Data brief on crystals that contain nickel: degrees of spin polarisation near the Fermi level

This brief covers 17 crystals that contain nickel. The degrees of spin polarisation near the Fermi level in the table come from my PBE calculations in SIESTA 5.4.2. Before these calculations, all structures were relaxed with LDA. The column for mean atomic mass is derived from each formula, not computed.

| crystal | mean atomic mass (u) | degree of spin polarisation (%) |
|---|---|---|
| Fe3NiB2 (Fmm2) | 41 | 13.4 |
| Fe3CoNiPt (P4mm) | 80 | 66.4 |
| Co2Ni2Cu (R3m) | 60 | 68.4 |
| FeCoNi4Pt2 (Pmmm) | 92 | 68.8 |
| Co5NiPd2 (P3m1) | 71 | 60.0 |
| CoNiC2 (P4/mmm) | 35 | 23.5 |
| VNiSi (half-Heusler) | 46 | 80.9 |
| FeNi (CsCl type) | 57 | 79.3 |
| Fe3NiPdPt (P3m1) | 88 | 55.3 |
| FeNi3 (Cu3Au type) | 58 | 56.9 |
| Fe3CoNiPd (P4mm) | 65 | 68.3 |
| Fe2NiPdPt2 (Cm) | 111 | 53.8 |
| Fe2CoNi (Pmmm) | 57 | 5.5 |
| FeCoNiPt (P4mm) | 92 | 69.3 |
| Co3Ni3Pt2 (P-4m2) | 93 | 64.9 |
| CdNiO2 (P3m1) | 51 | 85.5 |
| TaCo4Ni2Mo (Amm2) | 79 | 37.2 |

I find the highest degree of spin polarisation near the Fermi level for CdNiO2 (85.5 %) and the lowest for Fe2CoNi (5.5 %). Across this table, knowing the mean atomic mass says little about the degree of spin polarisation near the Fermi level. For FeNi3 and Fe2CoNi, a near match in mean atomic mass (58 u, 57 u) comes with a clear gap in degree of spin polarisation near the Fermi level (56.9 %, 5.5 %). A calculation like this cannot tell me whether all of these crystals can be made. Some of them are known only on paper.